This entry records calculated density, mean nearest-neighbour distance and band gap for 7 crystals that contain yttrium. All values were obtained with PBEsol as implemented in Quantum ESPRESSO 7.5.

<table>
<tr><th>crystal</th><th>structure</th><th>density (g/cm³)</th><th>mean nearest-neighbour distance (Å)</th><th>band gap (eV)</th></tr>
<tr><td>Y2AsPSe8</td><td>I-4m2</td><td>4.584</td><td>2.4087</td><td>0.00</td></tr>
<tr><td>YSc2N3</td><td>P2/m</td><td>4.996</td><td>2.2767</td><td>0.00</td></tr>
<tr><td>YNbO4</td><td>P2_1/c</td><td>5.246</td><td>2.0053</td><td>2.20</td></tr>
<tr><td>Y2AlGaN4</td><td>R3m</td><td>5.919</td><td>2.2335</td><td>0.53</td></tr>
<tr><td>Y2AlGaN4</td><td>P2/m</td><td>5.937</td><td>2.2113</td><td>1.01</td></tr>
<tr><td>YZr4O10</td><td>I4/m</td><td>6.069</td><td>2.1933</td><td>0.00</td></tr>
<tr><td>YGa3In2N6</td><td>P31m</td><td>6.164</td><td>2.0003</td><td>1.04</td></tr>
</table>

Crystals with a higher density tend to have a smaller mean nearest-neighbour distance. Y2AlGaN4 (P2/m) and YNbO4 run against this tendency. Y2AlGaN4 (P2/m) has the higher density of the two (5.937 g/cm³ against 5.246 g/cm³), yet its mean nearest-neighbour distance is larger (2.2113 Å against 2.0053 Å). For the 3 entries that contain gallium, the density averages 6.007 g/cm³. The remaining entries average 5.224 g/cm³.